# Point defects in crystals that contain tin: defect formation energy, maximum shift of a host atom, gap between filled and empty levels and outward shift of the neighbours

Calculated defect formation energy, maximum shift of a host atom, gap between filled and empty levels and outward shift of the neighbours of 6 point defects in crystals that contain tin. Method r2SCAN, program VASP.

```
crystal    crystal structure                                                     defect  defect formation energy (eV)  max. shift of a host atom (Å)  gap between filled and empty levels (eV)  mean outward shift of neighbours (Å)
Si11Sn                    Cm               Si vacancy (site 11 of 11), cell of 35 atoms                          1.46                            2.1                                      0.47                                  -0.5
Si5GeSn2                Cmm2                               Sn vacancy, cell of 31 atoms                          2.55                            0.6                                      0.04                                  -0.4
SiGe4SnN8               C2/m        N vacancy (next to 3 Ge and 1 Si), cell of 27 atoms                          3.03                            0.2                                      0.00                                   0.0
SnC                   P6_3mc                 Sn vacancy (site 1 of 2), cell of 31 atoms                          7.40                            0.2                                      0.00                                   0.2
Sn4Se5S3                  Cm  S-on-Sn antisite (next to 1 S and 5 Se), cell of 24 atoms                          2.78                            0.2                                      0.78                                  -0.1
HfPdSn          half-Heusler                               Sn vacancy, cell of 23 atoms                          4.30                            0.0                                      0.00                                   0.0
```

Where outward shift of the neighbours is larger, gap between filled and empty levels is mostly smaller. The S-on-Sn antisite in Sn4Se5S3 and the Si vacancy in Si11Sn go against this. The S-on-Sn antisite in Sn4Se5S3 has the larger outward shift of the neighbours (-0.1 Å against -0.5 Å) but a larger gap between filled and empty levels (0.78 eV against 0.47 eV). Each defect is neutral, and its energy counts atoms as exchanged with the pure elements.